**Ionisation energy, surface energy and band gap of films with (110) faces that contain antimony**

Using GPAW 26.7.0 with PBEsol, we computed the ionisation energy, surface energy and band gap of 9 films with (110) faces that contain antimony. The results are listed in the table.

| crystal | crystal structure | film | ionisation energy (eV) | surface energy (J/m²) | band gap (eV) |
|---|---|---|---|---|---|
| AlGa2Sb3(110) | C222_1 | 5.8 Å | 4.5 | 0.72 | 0.355 |
| AlSb(110) | zinc blende | 15.2 Å | 4.9 | 0.64 | 0.473 |
| InAlSb2(110) | I-42d | 9.0 Å | 4.8 | 0.53 | 0.755 |
| GaSb(110) | zinc blende | 4.3 Å | 4.9 | 0.47 | 0.932 |
| InSb(110) | zinc blende | 13.9 Å | 4.5 | 0.45 | 0.533 |
| Sb2AsS2(110) | C2/m | 7.3 Å | 5.2 | 0.44 | 1.002 |
| SrCaSbI(110) | P4/mmm | 9.9 Å | 3.5 | 0.28 | 0.423 |
| K3Sb(110) | Fm-3m | 11.9 Å | 2.7 | 0.26 | 0.399 |
| Ge2Sb2Te5(110) | P-1 | 10.1 Å | 4.7 | 0.24 | 0.236 |

Sb2AsS2(110) came out with the highest ionisation energy, 5.2 eV, and K3Sb(110) with the lowest ionisation energy, 2.7 eV. I found that a higher ionisation energy usually went together with a larger band gap. An exception to this was Ge2Sb2Te5(110): its ionisation energy (4.7 eV) was higher than that of SrCaSbI(110) (3.5 eV), but its band gap (0.236 eV) was smaller than that of SrCaSbI(110) (0.423 eV).